**Crystals with the rock-salt structure: Fermi velocity and volume per atom**

For 8 crystals with the rock-salt structure, the Fermi velocity and volume per atom were calculated with PBE+D4 using CP2K. The results are collected in the following table.

```
crystal  mean Fermi velocity (×10⁵ m/s)  volume per atom (Å³)
LaBi                               6.33                 35.87
GaP                                8.35                 16.57
AuSe                              10.93                 20.03
LaS                                8.38                 24.88
AgF                                2.04                 15.25
GaS                                8.86                 17.55
CdTe                               5.57                 27.80
LaSb                               6.08                 34.09
```

The Fermi velocity and the volume per atom do not appear to be related in any systematic way for these crystals. With a Fermi velocity of 8.35 ×10⁵ m/s, GaP is nearly matched by LaS (8.38 ×10⁵ m/s) in this respect, yet the volume per atom differs markedly, being 16.57 Å³ for GaP and 24.88 Å³ for LaS.